Below are the work function and density of states near the Fermi level of 12 films that contain copper. They come from PBEsol calculations in GPAW.

| crystal | crystal structure | film | work function (eV) | DOS within 0.2 eV of the Fermi level (states/eV per atom) |
|---|---|---|---|---|
| AlCu(11-20) | R-3m | 5.5 Å | 4.1 | 0.45 |
| Zn2Cu2AgAuPt2(110) | – | 9 Å, Au at the surface | 5.1 | 0.38 |
| AlNiCu(11-20) | P3m1 | 5.3 Å | 4.3 | 0.59 |
| NiCu4Ag2(001) | – | 8 Å, Ag at the surface | 4.5 | 0.42 |
| ZnAl4Cu(100) | I422 | 6.1 Å | 4.4 | 0.26 |
| Ca2CuO3(010) | Immm | 5.7 Å | 3.8 | 0.33 |
| Al3Ni2Cu(010) | Cmmm | 18.4 Å | 4.7 | 0.34 |
| AlGaCuIr(110) | – | 8 Å, Ga at the surface | 4.8 | 0.45 |
| CuSn(11-20) | NiAs type | 8.2 Å | 4.6 | 0.44 |
| AlCu2Ir(110) | – | 8 Å, Ir at the surface | 5.0 | 0.49 |
| SrGaCu2(11-20) | R-3m | 8.4 Å | 3.6 | 0.68 |
| NiCu5(100) | C2/m | 18.4 Å | 4.9 | 0.47 |

Density of states near the Fermi level and work function vary without a clear pattern across the table. The density of states near the Fermi level ranges from 0.26 states/eV per atom for ZnAl4Cu(100) to 0.68 states/eV per atom for SrGaCu2(11-20).